Crystals that contain gallium: mean nearest-neighbour distance, Fermi velocity, density and density of states near the Fermi level

The following 11 crystals that contain gallium are listed with their mean nearest-neighbour distance, Fermi velocity, density and density of states near the Fermi level, as calculated in GPAW with PBE.

```
crystal                mean nearest-neighbour distance (Å)  mean Fermi velocity (×10⁵ m/s)  density (g/cm³)  DOS within 0.2 eV of the Fermi level (states/eV per atom)
CaGa2 (R-3m)                                         2.837                            6.78            3.949                                                        0.5
AlGa (P4/mmm)                                        2.891                           14.65            4.574                                                        0.4
GaCu2Ag (F-43m)                                      2.652                           11.82            8.814                                                        0.3
MnGaFePt (F-43m)                                     2.593                            1.85           11.614                                                        0.7
GaCuSeS (P3m1)                                       2.355                            2.39            4.712                                                        0.3
GaBi (R-3m)                                          3.273                           11.04            8.601                                                        0.6
GaCuSi (half-Heusler)                                2.528                            9.02            5.389                                                        0.3
GaInBi2 (R-3m)                                       3.031                            9.12            8.591                                                        0.6
GaSi (rock salt)                                     2.633                           13.26            4.447                                                        0.4
GaAuSe2 (R3m)                                        2.505                            3.37            6.615                                                        0.3
GaSbAsP (Pmm2)                                       2.521                            5.20            4.511                                                        0.4
```

No clear connection between density of states near the Fermi level and density is apparent here. Of the crystals listed, MnGaFePt has the highest density and CaGa2 the lowest.